# Crystals of two elements: density and volume per atom

Density and volume per atom, calculated with PW91 in SIESTA 5.4.2, for 20 crystals of two elements. Values are below.

```
crystal   structure  density (g/cm³)  volume per atom (Å³)
YBi2           Cmce              9.1                31.000
SiSn           Imm2              4.3                28.287
LuS       rock salt              8.8                19.542
Nb3Sn    Cu3Au type              8.7                18.976
ZnS2           Pa-3              3.9                18.151
AlAg      NiAs type              6.5                17.219
Ta3Si         Pm-3n             14.0                16.884
Nb3Si         Pm-3n              7.6                16.806
Li3Hg         Fm-3m              5.5                16.662
TiSi      rock salt              3.8                16.641
Al2Pt        I4/mcm              8.3                16.605
CaF2         rutile              2.7                16.152
TaAl3        I4/mmm              6.8                15.977
CuW3          Fm-3m             16.7                15.328
MoSi2        P6_222              6.2                13.684
MnZn3    Cu3Au type              7.8                13.332
NiSi          P2_13              6.2                11.633
ScN       rock salt              4.3                11.496
Ni2Si      P6_3/mmc              7.3                10.986
CoSi          P2_13              6.6                10.980
```

Largest value of volume per atom is for YBi2 (31.000 Å³). Smallest is for CoSi (10.980 Å³). No clear link between volume per atom and density in this table. Rule used here: density equals mean atomic mass over volume per atom. Mass in u, volume in Å³, times 1.6605 gives g/cm³.

With PW91, volumes are usually a little too large. Densities are a little too low as a result.